For 9 iridium-doped crystals, the change in volume per atom, substitution energy and distance to the site's neighbours were calculated in MACE at the MACE-MPA-0 level and are listed in the table.

```
crystal   crystal structure                      defect  change in volume (%)  substitution energy (eV)  mean distance to neighbours (Å)
FeAs2                  Pnnm  Ir-doped, cell of 24 atoms                  2.37                     -0.37                             2.47
FeS2                   Pa-3  Ir-doped, cell of 24 atoms                  2.36                      0.48                             2.36
CoSi              CsCl type  Ir-doped, cell of 32 atoms                  2.12                      0.62                             2.48
CoNiSi4                R-3m  Ir-doped, cell of 24 atoms                  2.08                     -0.21                             2.45
Ru4Si3Ge                 R3  Ir-doped, cell of 32 atoms                  0.13                      0.00                             2.74
Au                      fcc  Ir-doped, cell of 27 atoms                 -0.95                      1.39                             2.91
SnS                    Pnma  Ir-doped, cell of 32 atoms                 -1.90                      1.87                             2.38
InP             zinc blende  Ir-doped, cell of 32 atoms                 -2.40                      0.63                             2.31
CdAs2                I4_122  Ir-doped, cell of 24 atoms                 -3.20                      1.09                             2.45
```

The change in volume per atom is largest for Ir-doped FeAs2 and smallest for Ir-doped CdAs2, with values of 2.37 % and -3.20 %. Sorting by change in volume per atom roughly reverses the order by substitution energy: a larger change in volume per atom mostly goes with a lower substitution energy.

The tendency does not hold for Ir-doped FeS2 and Ir-doped CoNiSi4. With a change in volume per atom of 2.36 % against 2.08 %, Ir-doped FeS2 still has a substitution energy of 0.48 eV, which is higher than the -0.21 eV of Ir-doped CoNiSi4. The 3 crystals that contain silicon have a mean change in volume per atom of 1.44 %, the others one of -0.62 %. Energies of the neutral defects here are computed for atoms taken from or given to the pure elements.